**Calculated maximum atomic spin moment and elastic constant C13 for crystals of space group R-3m**

I calculated the maximum atomic spin moment and elastic constant C13 of 7 crystals of space group R-3m with PBEsol in the unnamed plane-wave code, and the table below lists the results.

```
crystal,max. spin moment of an atom (μB),C13 (GPa)
CdCoO2,2.49,157
BaSrMn2F12,2.48,35
BaReF6,1.69,34
SrReF6,1.69,41
TaCrC2,1.48,177
CoNiS2,0.53,102
NiAg,0.22,102
```

- TaCrC2 has the highest elastic constant C13 in the table, 177 GPa, and BaReF6 the lowest, 34 GPa.
- In this set the elastic constant C13 does not follow the maximum atomic spin moment in any clear way.
- The maximum atomic spin moment hardly differs between CdCoO2 (2.49 μB) and BaSrMn2F12 (2.48 μB), while the elastic constant C13 does, 157 GPa against 35 GPa.
- For the 3 entries that contain fluorine, the mean elastic constant C13 comes to 37 GPa, compared with 134 GPa for all others.